Lattice parameter a and band gap of crystals with the cubic perovskite structure

Below are 13 crystals with the cubic perovskite structure with their lattice parameter a and band gap, all computed with PW91 using SIESTA 5.4.2.

```
crystal	a (Å)	band gap (eV)
CaMoO3	3.96	0.0
PbTiO3	3.96	1.6
CsCdBr3	5.63	0.5
HfPbO3	4.16	2.4
PbZrO3	4.18	2.3
CsPbCl3	5.72	2.2
BaMoO3	4.07	0.0
CsGeCl3	5.34	1.0
SrMoO3	4.00	0.0
LaScO3	4.07	2.8
SnPbO3	4.15	0.4
CsHgCl3	5.38	0.0
BaSnO3	4.21	0.0
```

No consistent trend links lattice parameter a and band gap in these data. The 3 crystals that contain molybdenum have a mean band gap of 0.0 eV, the others one of 1.3 eV. PbZrO3 and BaSnO3 have nearly the same lattice parameter a (4.18 Å and 4.21 Å) but clearly different band gaps (2.3 eV and 0.0 eV).